Minimum direct gap, mean nearest-neighbour distance and maximum zone-centre phonon frequency without LO shift results for crystals of two elements

For 11 crystals of two elements, the minimum direct gap, mean nearest-neighbour distance and maximum zone-centre phonon frequency without LO shift were calculated at the LDA level in Quantum ESPRESSO 7.5. The results are tabulated below.

| crystal | structure | minimum direct gap (eV) | mean nearest-neighbour distance (Å) | max. phonon at Γ, no LO shift (cm⁻¹) |
|---|---|---|---|---|
| Li2O | Pn-3m | 3.36 | 1.76 | 787 |
| SnO2 | P4_2/nmc | 1.24 | 2.02 | 722 |
| HfO2 | I4_1/amd | 4.72 | 2.04 | 671 |
| MgO | rock salt | 5.04 | 2.08 | 410 |
| Ga2S3 | Imm2 | 1.48 | 2.23 | 397 |
| MgS | zinc blende | 3.36 | 2.42 | 344 |
| RuSe2 | Pnnm | 1.09 | 2.42 | 296 |
| MoTe2 | P6_3/mmc | 1.02 | 2.70 | 295 |
| ZnS | zinc blende | 2.12 | 2.29 | 293 |
| MgTe | zinc blende | 2.38 | 2.76 | 246 |
| SrCl2 | fluorite | 5.10 | 2.94 | 192 |

The upper end of the maximum zone-centre phonon frequency without LO shift range was 787 cm⁻¹, for Li2O. The lower end was 192 cm⁻¹, for SrCl2. A higher maximum zone-centre phonon frequency without LO shift mostly went together with a smaller mean nearest-neighbour distance. MgS and ZnS went against this trend. MgS had the higher maximum zone-centre phonon frequency without LO shift of the two (344 cm⁻¹ against 293 cm⁻¹), yet its mean nearest-neighbour distance was larger: 2.42 Å against 2.29 Å. The 4 crystals that contain oxygen had a mean maximum zone-centre phonon frequency without LO shift of 648 cm⁻¹, the others one of 295 cm⁻¹.